For 16 films that contain germanium, the mean nearest-neighbour distance and surface energy were computed with PET-OMat-S in UPET, and the results appear in the table.

```json
[
  {"crystal": "GeTe(11-20)", "crystal structure": "R3m", "film": "12.7 Å", "mean nearest-neighbour distance (Å)": 2.799, "surface energy (J/m²)": 0.252},
  {"crystal": "SiGeSnN4(010)", "crystal structure": "P2_1/m", "film": "7.8 Å", "mean nearest-neighbour distance (Å)": 1.786, "surface energy (J/m²)": 1.709},
  {"crystal": "Ta3Si4Ge2(001)", "crystal structure": "C222", "film": "6.7 Å", "mean nearest-neighbour distance (Å)": 2.640, "surface energy (J/m²)": 2.091},
  {"crystal": "NiGe(010)", "crystal structure": "Pmmn", "film": "10.1 Å", "mean nearest-neighbour distance (Å)": 2.381, "surface energy (J/m²)": 1.110},
  {"crystal": "Si4GeC(010)", "crystal structure": "Imm2", "film": "5.5 Å", "mean nearest-neighbour distance (Å)": 2.142, "surface energy (J/m²)": 1.333},
  {"crystal": "GeC(001)", "crystal structure": "rock salt", "film": "6.5 Å", "mean nearest-neighbour distance (Å)": 2.106, "surface energy (J/m²)": 0.728},
  {"crystal": "NiPdGe2(100)", "crystal structure": "Pmn2_1", "film": "5.2 Å", "mean nearest-neighbour distance (Å)": 2.393, "surface energy (J/m²)": 1.042},
  {"crystal": "MoSiGe(100)", "crystal structure": "Pmn2_1", "film": "6.8 Å", "mean nearest-neighbour distance (Å)": 2.517, "surface energy (J/m²)": 1.857},
  {"crystal": "Pd2SiGe(010)", "crystal structure": "Pmc2_1", "film": "6.2 Å", "mean nearest-neighbour distance (Å)": 2.448, "surface energy (J/m²)": 1.321},
  {"crystal": "PtGe(100)", "crystal structure": "Pnma", "film": "8.7 Å", "mean nearest-neighbour distance (Å)": 2.493, "surface energy (J/m²)": 1.137},
  {"crystal": "TiNiGe2(100)", "crystal structure": "Pmn2_1", "film": "9.8 Å", "mean nearest-neighbour distance (Å)": 2.469, "surface energy (J/m²)": 1.095},
  {"crystal": "MgGeN2(11-20)", "crystal structure": "R-3m", "film": "7.4 Å", "mean nearest-neighbour distance (Å)": 2.011, "surface energy (J/m²)": 1.966},
  {"crystal": "Ge3N4(0001)", "crystal structure": "P6_3/m", "film": "7.7 Å", "mean nearest-neighbour distance (Å)": 1.810, "surface energy (J/m²)": 1.953},
  {"crystal": "YCo2Ge2(100)", "crystal structure": "I4/mmm", "film": "7.8 Å", "mean nearest-neighbour distance (Å)": 2.438, "surface energy (J/m²)": 1.653},
  {"crystal": "Cu2GeS3(010)", "crystal structure": "Imm2", "film": "16.5 Å", "mean nearest-neighbour distance (Å)": 2.243, "surface energy (J/m²)": 0.276},
  {"crystal": "SiGe5C6(10-10)", "crystal structure": "P31m", "film": "14.3 Å", "mean nearest-neighbour distance (Å)": 1.762, "surface energy (J/m²)": 1.079}
]
```

Knowing the mean nearest-neighbour distance of a crystal here said little about its surface energy. Among these crystals, GeTe(11-20) had the largest mean nearest-neighbour distance, at 2.799 Å, and SiGe5C6(10-10) the smallest, at 1.762 Å.